PBE calculations in SIESTA 5.4.2 supply the density of states near the Fermi level, mean nearest-neighbour distance and Fermi velocity for the 12 crystals that contain sulfur of this table.

| crystal | DOS within 0.2 eV of the Fermi level (states/eV per atom) | mean nearest-neighbour distance (Å) | mean Fermi velocity (×10⁵ m/s) |
|---|---|---|---|
| Cd2TeS (R-3m) | 0.2 | 2.845 | 4.9 |
| HgSbS2 (R-3m) | 0.5 | 2.843 | 6.6 |
| NaS (zinc blende) | 3.0 | 2.754 | 1.2 |
| CuBiS2 (P4/mmm) | 0.4 | 2.720 | 3.2 |
| InAuS2 (C2/m) | 0.3 | 2.636 | 4.7 |
| PtTeS (P3m1) | 0.3 | 2.572 | 4.6 |
| LiTiS2 (P-3m1) | 0.5 | 2.505 | 3.5 |
| TiS (NiAs type) | 0.6 | 2.487 | 2.7 |
| AgS (zinc blende) | 1.0 | 2.487 | 4.4 |
| Cu2SO (R-3m) | 0.5 | 2.239 | 4.7 |
| Co2SO (R-3m) | 1.9 | 2.211 | 1.0 |
| LiNiSO (R3m) | 0.6 | 2.093 | 2.6 |

HgSbS2 has the highest Fermi velocity in the table (6.6 ×10⁵ m/s). The lowest belongs to Co2SO (1.0 ×10⁵ m/s). Crystals with a higher Fermi velocity tend to have a lower density of states near the Fermi level, though not in every case.

HgSbS2 runs against this: its Fermi velocity is higher than that of PtTeS (6.6 ×10⁵ m/s against 4.6 ×10⁵ m/s), yet its density of states near the Fermi level is higher (0.5 states/eV per atom against 0.3 states/eV per atom). Likewise, AgS does not follow the tendency relative to CuBiS2. Its Fermi velocity is higher (4.4 ×10⁵ m/s against 3.2 ×10⁵ m/s), and its density of states near the Fermi level is nevertheless higher (1.0 states/eV per atom against 0.4 states/eV per atom).